**Values of mean nearest-neighbour distance, longitudinal speed of sound, bulk modulus and elastic constant C44 for crystals with the Heusler structure**

The mean nearest-neighbour distance, longitudinal speed of sound, bulk modulus and elastic constant C44 shown here for 15 crystals with the Heusler structure come from PBEsol calculations run in VASP 6.6.1.

| crystal | mean nearest-neighbour distance (Å) | longitudinal speed of sound (km/s) | bulk modulus (GPa) | C44 (GPa) |
|---|---|---|---|---|
| MnGaCo2 | 2.44 | 6.20 | 218.99 | 159.89 |
| CrAlFe2 | 2.42 | 7.41 | 235.95 | 129.87 |
| NbAlRu2 | 2.65 | 6.71 | 251.14 | 119.93 |
| Al2NiCu | 2.52 | 6.38 | 153.69 | 116.96 |
| TiAlCu2 | 2.58 | 6.08 | 148.32 | 109.38 |
| LiCu2Si | 2.46 | 5.85 | 118.04 | 106.14 |
| TiCo2Sn | 2.60 | 5.83 | 185.26 | 105.31 |
| CoRu2Sn | 2.65 | 5.33 | 217.43 | 98.23 |
| NbAlNi2 | 2.56 | 6.02 | 199.03 | 88.01 |
| LiIn2Pd | 2.82 | 3.89 | 82.32 | 58.47 |
| RuWSi2 | 2.58 | 5.69 | 254.40 | 57.09 |
| Sc2AgAu | 2.92 | 4.25 | 105.01 | 52.88 |
| HfVFe2 | 2.57 | 5.09 | 201.72 | 46.22 |
| YCdAg2 | 2.97 | 3.67 | 86.14 | 35.77 |
| BaMg2Tl | 3.30 | 2.75 | 27.00 | 13.06 |

BaMg2Tl comes out on top for mean nearest-neighbour distance with 3.30 Å, while CrAlFe2 sits at the bottom with 2.42 Å. In most cases, the crystals with a higher longitudinal speed of sound show a smaller mean nearest-neighbour distance. Not every pair fits. The longitudinal speed of sound of NbAlRu2 is higher than that of LiCu2Si (6.71 km/s against 5.85 km/s), and still the mean nearest-neighbour distance of NbAlRu2 is larger (2.65 Å against 2.46 Å).